**Gap between filled and empty levels and distance to the site's neighbours in a set of carbon-doped crystals that contain silicon**

For 16 carbon-doped crystals that contain silicon, the gap between filled and empty levels and distance to the site's neighbours were calculated with PBEsol, using VASP, and are listed in the table.

| crystal | crystal structure | defect | gap between filled and empty levels (eV) | mean distance to neighbours (Å) |
|---|---|---|---|---|
| Si3Sn3N8 | P-6 | C-doped, cell of 28 atoms | 0.57 | 1.834 |
| TiSi5N8 | Pm | C-doped, cell of 28 atoms | 0.18 | 1.864 |
| Si3Ge3N8 | C2 | C-doped, cell of 28 atoms | 0.75 | 1.863 |
| Si5Ge | C2/m | C-doped, cell of 24 atoms | 0.12 | 2.041 |
| Si | R-3m | C-doped, +1% biaxial strain in the (111) plane, cell of 32 atoms | 0.24 | 2.009 |
| MgSiN2 | Pna2_1 | C-doped, cell of 32 atoms | 0.34 | 1.830 |
| Zn4Si3GeN8 | P1 | C-doped, cell of 32 atoms | 0.41 | 1.827 |
| Si2GeN4 | Cc | C-doped, cell of 28 atoms | 0.72 | 1.851 |
| SrSi6N8 | Imm2 | C-doped, cell of 30 atoms | 0.00 | 1.811 |
| Si5Ge3 | R3m | C-doped, cell of 32 atoms | 0.00 | 2.033 |
| Si5GeN8 | Cc | C-doped, cell of 28 atoms | 0.51 | 1.818 |
| Mg2SiGeN4 | P2_1 | C-doped, cell of 32 atoms | 0.57 | 2.025 |
| Si2SnN4 | Cc | C-doped, cell of 28 atoms | 0.68 | 1.841 |
| Si3N4 | P6_3/m | C-doped, cell of 42 atoms | 0.71 | 1.810 |
| Hf3Si3N8 | R3 | C-doped, cell of 28 atoms | 0.77 | 1.878 |
| Si5Sn | Imm2 | C-doped, cell of 30 atoms | 0.28 | 1.996 |

There is no clear connection between the distance to the site's neighbours and the gap between filled and empty levels of these crystals. Taking only the 12 crystals that contain nitrogen, the gap between filled and empty levels averages 0.52 eV. The remaining crystals average 0.16 eV. For C-doped Si5Ge3 and C-doped Mg2SiGeN4, the distance to the site's neighbours is almost the same (2.033 Å against 2.025 Å), whereas the gap between filled and empty levels differs clearly (0.00 eV against 0.57 eV).